For 8 crystals of space group I-42d that contain sulfur, the band gaps were calculated with LDA in GPAW and are given in the table. All structures had been relaxed with r2SCAN before the values were calculated. Mean atomic masses are taken from the chemical formula and are not results of the calculations.

```
crystal  mean atomic mass (u)  band gap (eV)
InAgS2                  71.70           0.18
SnS2                    60.94           1.71
CuInS2                  60.62           0.00
AgGaS2                  60.43           0.88
GaCuS2                  49.35           0.70
LiInS2                  46.47           2.01
GeS2                    45.58           2.42
AlCuS2                  38.66           1.72
```

Crystals with a higher mean atomic mass tend to have a smaller band gap. This does not hold for SnS2 and GaCuS2. The mean atomic mass of SnS2 is higher, 60.94 u against 49.35 u, while its band gap is larger, 1.71 eV against 0.70 eV. The mean atomic mass of SnS2 (60.94 u) is close to that of CuInS2 (60.62 u), while the band gap differs markedly: 1.71 eV against 0.00 eV.